# Calculated Debye temperature, estimated Vickers hardness and formation energy of crystals of space group P3m1 that contain phosphorus

Table contents: Debye temperature, estimated Vickers hardness and formation energy of 17 crystals of space group P3m1 that contain phosphorus, from PBEsol calculations performed with VASP.

| crystal | elastic Debye temperature (K) | estimated Vickers hardness (GPa) | formation energy (eV/atom) |
|---|---|---|---|
| AlGa2P3 | 457 | 7.61 | -0.460 |
| Al2Ga3InP6 | 418 | 6.78 | -0.407 |
| AlGa2As2P | 376 | 6.72 | -0.377 |
| Ga6As5P | 348 | 6.78 | -0.310 |
| AlGaIn2P4 | 355 | 5.70 | -0.310 |
| Ga2InP3 | 372 | 6.58 | -0.306 |
| Al3BAs2P2 | 471 | 7.16 | -0.268 |
| Ga3P2N | 434 | 7.92 | -0.254 |
| Al6Sb3As2P | 332 | 5.04 | -0.241 |
| GaIn2As2P | 277 | 4.75 | -0.226 |
| AlBP2 | 686 | 10.78 | -0.197 |
| GaIn5As3P3 | 271 | 4.52 | -0.197 |
| In2AsP | 260 | 4.29 | -0.192 |
| In6As5P | 241 | 3.96 | -0.192 |
| GaB5As3P3 | 620 | 13.63 | -0.094 |
| GaB2SbP2 | 535 | 11.97 | 0.044 |
| InB2SbP2 | 388 | 6.99 | 0.237 |

Among the listed crystals, formation energy is highest for InB2SbP2 (0.237 eV/atom) and lowest for AlGa2P3 (-0.460 eV/atom). The data give no consistent trend linking estimated Vickers hardness to formation energy. The 3 crystals that contain antimony have a mean formation energy of 0.013 eV/atom, against -0.271 eV/atom for the remainder. The synthesisability of these crystals is outside the scope of such calculations. Some have not been prepared and are known only theoretically.